Elastic constant C12, density and elastic constant C44 of crystals of space group R3m that contain phosphorus

Using PET-OMAD-S in UPET 0.3.1, we calculated the elastic constant C12, density and elastic constant C44 of 8 crystals of space group R3m that contain phosphorus, and the results are listed below.

\begin{tabular}{lrrr}
\hline
crystal & C12 (GPa) & density (g/cm³) & C44 (GPa) \\
\hline
B2PN & 91.97 & 3.187 & 177.7 \\
AlGa4P5 & 49.90 & 3.791 & 38.9 \\
B5As2P3 & 69.63 & 3.984 & 107.4 \\
TiCdP2 & 71.60 & 4.224 & 9.3 \\
Ga3B2Sb2P3 & 56.65 & 4.917 & 34.2 \\
Ga4SbAs2P & 36.89 & 5.161 & 31.5 \\
In8SbAs4P3 & 38.16 & 5.332 & 22.8 \\
CdSnBiP & 37.16 & 6.385 & 5.4 \\
\hline
\end{tabular}

For density, the extremes are CdSnBiP (6.385 g/cm³), with the highest value, and B2PN (3.187 g/cm³), with the lowest value. Crystals with a higher density tend to have a lower elastic constant C44, though there are exceptions. Exceptions exist. Take Ga4SbAs2P: its density, 5.161 g/cm³, is higher than that of TiCdP2, 4.224 g/cm³. Yet its elastic constant C44, 31.5 GPa, is higher than that of TiCdP2, 9.3 GPa. Splitting the table, the 3 entries that contain boron come out at a mean density of 4.029 g/cm³, compared with 4.979 g/cm³ for the remainder.